This table collects calculated cohesive energies for 15 crystals that contain phosphorus. The method throughout is RPA@HF, and the program is VASP 6.6.1. All structures were first relaxed with r2SCAN. Only then were the listed properties calculated, with a different method. Unlike the other columns, the mean atomic mass was not calculated but simply taken from the formula.

| crystal | cohesive energy (eV/atom) | mean atomic mass (u) |
|---|---|---|
| Na3P (ReO3 type) | 1.780 | 24.99 |
| Ag3P (R-3m) | 2.345 | 88.65 |
| Cs2Ca2AsP (P4mm) | 2.668 | 75.31 |
| Al2In2As3P (Amm2) | 3.191 | 67.42 |
| BaP (P-6m2) | 3.482 | 84.15 |
| AgPN2 (I-42d) | 3.645 | 41.71 |
| Al3InP4 (Amm2) | 3.701 | 39.96 |
| AlP (P4_2/mnm) | 3.876 | 28.98 |
| NaPN2 (I-42d) | 3.925 | 20.49 |
| AlP (wurtzite) | 3.955 | 28.98 |
| AlP (zinc blende) | 3.957 | 28.98 |
| Mg2PN3 (Cmc2_1) | 4.276 | 20.27 |
| B6SbP5 (P31m) | 4.663 | 28.46 |
| MgP2O6 (C2/m) | 4.733 | 20.25 |
| BP (wurtzite) | 4.913 | 20.89 |

The mean atomic mass and the cohesive energy tend to run in opposite directions here. Where the mean atomic mass is higher, the cohesive energy is mostly lower. Compare AgPN2 with Na3P: the mean atomic mass of AgPN2 is higher (41.71 u against 24.99 u), while its cohesive energy is higher (3.645 eV/atom against 1.780 eV/atom). This runs against the tendency. Among these crystals the cohesive energy is highest for BP and lowest for Na3P, with values of 4.913 eV/atom and 1.780 eV/atom.